**Band gaps of crystals of space group R3m that contain phosphorus**

The following table gives band gaps for 8 crystals of space group R3m that contain phosphorus, as calculated by Quantum ESPRESSO at the LDA level. The column for mean atomic mass is computed from the formula alone.

```
crystal    band gap (eV)  mean atomic mass (u)
Ga3PO7               3.6                  32.0
Al5AsP4              1.2                  33.4
GaIn3As3P            0.0                  83.7
Ga5AsP4              1.2                  54.7
Al3BP4               1.0                  27.0
Sc3PO7               4.7                  25.3
GaBP2                0.3                  35.6
In5AsP4              0.2                  77.3
```

Mean atomic mass and band gap tend to move in opposite directions across the table. The tendency does not hold for Al5AsP4 compared with Al3BP4. Although Al5AsP4 has the higher mean atomic mass (33.4 u, against 27.0 u for Al3BP4), its band gap of 1.2 eV is larger than the 1.0 eV of Al3BP4. Band gap: maximum 4.7 eV for Sc3PO7, minimum 0.0 eV for GaIn3As3P. Crystals that contain arsenic (4 entries) have a mean band gap of 0.7 eV, the others one of 2.4 eV.